### Maximum atomic spin moments for a set of crystals that contain vanadium

FLEUR calculations at the PBE level gave the maximum atomic spin moments of 6 crystals that contain vanadium shown in the table. The geometries were taken from earlier relaxations with rev-vdW-DF2. The mean atomic mass given in the table is obtained from the formula, not from the calculations.

```
crystal	structure	max. spin moment of an atom (μB)	mean atomic mass (u)
VMoS4	P-6m2	0.63	45.9
VMoSe4	P-6m2	0.79	77.1
VMoTe4	P-6m2	0.82	109.5
VTe2	P6_3/mmc	0.92	102.0
VGe2Bi	R3m	1.20	101.3
HfVTe4	P2/m	1.52	123.3
```

A larger maximum atomic spin moment usually goes together with a higher mean atomic mass in this table. VGe2Bi has a larger maximum atomic spin moment than VMoTe4 (1.20 μB against 0.82 μB), but its mean atomic mass is lower (101.3 u against 109.5 u). Separating the 3 crystals that contain molybdenum from the others gives mean maximum atomic spin moments of 0.75 μB and 1.21 μB, respectively.